Listed below are 9 point defects in crystals that contain indium with their maximum shift of a host atom and defect formation energy, all calculated with SevenNet-0 in SevenNet 0.13.0.

```
crystal,crystal structure,defect,max. shift of a host atom (Å),defect formation energy (eV)
YScInN3,P3m1,"Sc-on-In antisite, cell of 24 atoms",0.062,-4.587
Zr2Al3In3,P-4m2,"In-on-Al antisite (next to 4 Al, 4 In and 4 Zr), cell of 32 atoms",0.103,0.327
Al2GaInN4,P-42m,"Ga-on-In antisite, cell of 32 atoms",0.136,-1.546
Al3GaIn2N6,P3m1,"H interstitial, cell of 37 atoms",0.233,0.433
Ga2InN3,P6_3mc,"N vacancy (next to 3 Ga and 1 In), cell of 35 atoms",0.235,2.759
AlInO3,R3c,"Al vacancy, cell of 39 atoms",0.273,11.022
AlInSbAs,R3m,"In vacancy (next to 1 As and 3 Sb), cell of 31 atoms",0.373,0.683
Al2In3P5,R3m,"Al vacancy (site 2 of 2), cell of 29 atoms",0.545,3.627
ScNb2InO8,P2,"In interstitial, cell of 25 atoms",2.406,3.986
```

As a rule, though not always, the entries with a higher defect formation energy also show a larger maximum shift of a host atom. Consider the Al vacancy in AlInO3 and the Al vacancy in Al2In3P5. Although the defect formation energy of the Al vacancy in AlInO3 is higher (11.022 eV against 3.627 eV), its maximum shift of a host atom is smaller: 0.273 Å against 0.545 Å. Averaged over the 6 crystals that contain aluminium, the maximum shift of a host atom is 0.277 Å. For the rest, it is 0.901 Å. The defects are neutral, and their energies are for atoms exchanged with the pure elements.